Maximum zone-centre phonon frequency without LO shift, volume per atom and minimum optical phonon frequency for a set of crystals of three elements

The entries in the table are the maximum zone-centre phonon frequency without LO shift, volume per atom and minimum optical phonon frequency of 19 crystals of three elements, computed with r2SCAN in the unnamed plane-wave code. The column with the mean atomic mass is taken from the formula of each crystal rather than computed.

```
crystal	structure	max. phonon at Γ, no LO shift (cm⁻¹)	volume per atom (Å³)	mean atomic mass (u)	min. optical phonon at Γ (cm⁻¹)
InAuSn	I4/mmm	154.8	23.28	144	-29.9
La2CuAg	P4/mmm	108.0	25.88	112	62.4
Zn3CdTe4	Pmm2	183.5	30.12	102	40.0
SrCuGe3	I4mm	219.2	19.95	74	98.1
HfVSi2	Pmmm	394.8	15.07	71	-84.9
Zn5Te2S3	R3m	331.9	23.03	68	33.8
Al2SbAs	Pmn2_1	367.6	26.00	63	66.9
VTlO3	Pbcm	977.4	16.66	61	25.1
Al3SbAs2	P3m1	374.1	24.99	59	57.5
Mn4Co3Ni	P4/mmm	315.3	11.71	57	114.9
HfTiSi4	F222	402.6	15.04	56	161.4
TiPd3Si8	Pm-3m	375.7	16.45	49	-121.1
TaV3C4	Pm-3m	747.0	9.58	48	190.9
LaSc2N3	P-3m1	593.0	13.55	45	80.2
K2IrF6	P-3m1	608.8	14.67	43	52.6
Al2InN3	P6_3mc	860.1	12.05	35	61.2
SnSiO4	P2	1078.0	13.94	35	64.7
ZrTiO4	P2/c	813.9	12.86	34	111.9
TiZnO3	Pna2_1	777.1	9.98	32	90.4
```

On the whole, the volume per atom is larger where the mean atomic mass is higher. Mn4Co3Ni and K2IrF6 go against this trend. Mn4Co3Ni has the higher mean atomic mass of the two (57 u against 43 u), yet its volume per atom, 11.71 Å³, is smaller than that of K2IrF6, 14.67 Å³. The 4 crystals that contain oxygen have a mean volume per atom of 13.36 Å³, compared with 18.76 Å³ for the rest. The phonon frequencies are collected in the table. Following common practice, an imaginary frequency is written with a negative sign, and its presence means that this form of the structure is not stable.